# Table of density of states near the Fermi level, outward shift of the neighbours and defect formation energy for barium vacancies in crystals that contain oxygen

The table below lists the density of states near the Fermi level, outward shift of the neighbours and defect formation energy of 7 barium vacancies in crystals that contain oxygen, all calculated with PBEsol in VASP.

```
crystal       crystal structure                                      defect  DOS within 0.4 eV of the Fermi level (states/eV per atom)  mean outward shift of neighbours (Å)  defect formation energy (eV)
Ba2TiTaO6                P4/mmm                Ba vacancy, cell of 29 atoms                                                       0.13                                  0.04                          3.43
BaTaO3         cubic perovskite                Ba vacancy, cell of 34 atoms                                                       0.21                                  0.05                          1.92
Ba2LaTaCu2O8             P4/mmm                Ba vacancy, cell of 27 atoms                                                       0.38                                  0.05                          7.62
Ba3Sc2HfO9                P-3m1  Ba vacancy (site 1 of 2), cell of 29 atoms                                                       0.95                                  0.06                          9.52
Ba2HfNbO6                P4/mmm                Ba vacancy, cell of 29 atoms                                                       0.09                                  0.07                          2.92
Ba2ZrNbO6                P4/mmm                Ba vacancy, cell of 29 atoms                                                       0.09                                  0.08                          3.04
Ba3HfPb2O9               P4/mmm  Ba vacancy (site 1 of 2), cell of 29 atoms                                                       0.67                                  0.12                          9.00
```

The Ba vacancy in Ba3Sc2HfO9 has the highest defect formation energy in the table at 9.52 eV, and the Ba vacancy in BaTaO3 the lowest at 1.92 eV. As a rule, though with exceptions, the density of states near the Fermi level is higher where the defect formation energy is higher. This does not hold for the Ba vacancy in Ba2ZrNbO6 and the Ba vacancy in BaTaO3, though: the defect formation energy of the Ba vacancy in Ba2ZrNbO6 is higher (3.04 eV compared with 1.92 eV), yet its density of states near the Fermi level is lower than that of the Ba vacancy in BaTaO3 (0.09 states/eV per atom compared with 0.21 states/eV per atom). The 3 crystals that contain hafnium have a mean defect formation energy of 7.15 eV, the others one of 4.00 eV. For the defect energies, atoms are exchanged with the pure elements, and the defects carry no charge.